This table holds calculated mean nearest-neighbour distance, band gap and density for 9 crystals that contain strontium. The calculations used RPBE and were run in VASP. The atomic mass column is taken from the formula. It was not calculated.

| crystal | mean nearest-neighbour distance (Å) | band gap (eV) | mean atomic mass (u) | density (g/cm³) |
|---|---|---|---|---|
| SrHfAl2O6 (R32) | 1.987 | 3.636 | 41.6 | 6.4 |
| SrCaTi2O6 (Fm-3m) | 2.139 | 1.792 | 31.9 | 4.3 |
| SrTi2PbO6 (Fm-3m) | 2.159 | 1.836 | 48.7 | 6.4 |
| BaSrTi2O6 (Fm-3m) | 2.177 | 1.730 | 41.7 | 5.3 |
| Sr2HfSnO6 (P4/m) | 2.212 | 3.061 | 56.8 | 6.6 |
| BaSrZrHfO6 (F-43m) | 2.278 | 3.427 | 59.1 | 6.5 |
| BaSrZr2O6 (Fm-3m) | 2.293 | 3.228 | 50.3 | 5.5 |
| Sr2CuWS6 (Fm-3m) | 2.599 | 0.000 | 61.5 | 4.5 |
| SrSi2 (P6/mmm) | 2.737 | 0.000 | 47.9 | 3.3 |

A larger mean nearest-neighbour distance tends to go with a higher mean atomic mass. This is a tendency, not a strict rule. SrSi2 and Sr2HfSnO6 go against this tendency. SrSi2 has the larger mean nearest-neighbour distance of the two (2.737 Å against 2.212 Å). Yet its mean atomic mass is lower: 47.9 u against 56.8 u. The largest mean nearest-neighbour distance is found for SrSi2, with 2.737 Å. The smallest is found for SrHfAl2O6, with 1.987 Å. SrCaTi2O6 and SrTi2PbO6 are close in mean nearest-neighbour distance (2.139 Å, 2.159 Å) but not in mean atomic mass (31.9 u, 48.7 u).